### Calculated mean nearest-neighbour distance and band gap of films with (11-20) faces

For 12 films with (11-20) faces, unnamed-code calculations at the PBE level give the mean nearest-neighbour distance and band gap shown below.

| crystal | crystal structure | film | mean nearest-neighbour distance (Å) | band gap (eV) |
|---|---|---|---|---|
| YScInN3(11-20) | P3m1 | 10.1 Å | 2.1819 | 0.98 |
| HfNbW2C3(11-20) | R3m | 7.9 Å | 2.0909 | 0.00 |
| FeCoNi(11-20) | P3m1 | 3.8 Å | 2.3564 | 0.00 |
| CoPtSi4(11-20) | R-3m | 5.9 Å | 2.3117 | 0.00 |
| Al2Ga2Sb3As(11-20) | R3m | 10.8 Å | 2.5987 | 0.63 |
| K4ZnP2(11-20) | R-3m | 8.5 Å | 2.7804 | 0.27 |
| ZnCuS2(11-20) | P3m1 | 5.6 Å | 2.2323 | 0.00 |
| CrNiTe2(11-20) | – | 8 Å, Te at the surface | 2.5880 | 0.00 |
| Mg2Zn8Se5S5(11-20) | – | 8 Å, Se at the surface | 2.3539 | 2.44 |
| Al3NiPt(11-20) | P3m1 | 8.3 Å | 2.4697 | 0.00 |
| CuAuSn2(11-20) | P-6m2 | 10.8 Å | 2.6494 | 0.00 |
| Ga3InP4(11-20) | P3m1 | 9.9 Å | 2.3823 | 1.51 |

The mean nearest-neighbour distance is largest for K4ZnP2(11-20), at 2.7804 Å, and smallest for HfNbW2C3(11-20), at 2.0909 Å. In this table, band gap and mean nearest-neighbour distance show no clear relation.